**Ionisation energy, minimum direct gap and electron affinity across films that contain oxygen**

We calculated the ionisation energy, minimum direct gap and electron affinity of 7 films that contain oxygen with LDA, using SIESTA 5.4.2, and collect the values below. Structures used here come from earlier relaxations with PBE.

| crystal | crystal structure | film | ionisation energy (eV) | minimum direct gap (eV) | electron affinity (eV) |
|---|---|---|---|---|---|
| Y2O3(0001) | R-3c | 10.1 Å | 3.73 | 3.1 | 0.790 |
| MgZnO2(11-20) | R-3m | 4.6 Å | 4.43 | 0.2 | 4.240 |
| Ta2O5(010) | Pmmn | 19.7 Å | 5.81 | 1.8 | 4.883 |
| TaNbO5(010) | P2_1/m | 5.8 Å | 6.31 | 2.3 | 4.180 |
| AlGaO3(10-11) | R-3 | 4.1 Å | 6.51 | 2.5 | 4.094 |
| TiWO5(100) | Pmn2_1 | 9.5 Å | 6.76 | 1.5 | 5.758 |
| SnO2(100) | P4_2/nmc | 14.4 Å | 6.97 | 0.4 | 6.752 |

The table shows a tendency for the electron affinity to drop as the minimum direct gap rises. An exception appears between TiWO5(100) (minimum direct gap 1.5 eV, electron affinity 5.758 eV) and MgZnO2(11-20) (minimum direct gap 0.2 eV, electron affinity 4.240 eV). The minimum direct gap is larger for TiWO5(100), but its electron affinity is larger. The minimum direct gap spans from 0.2 eV for MgZnO2(11-20) to 3.1 eV for Y2O3(0001).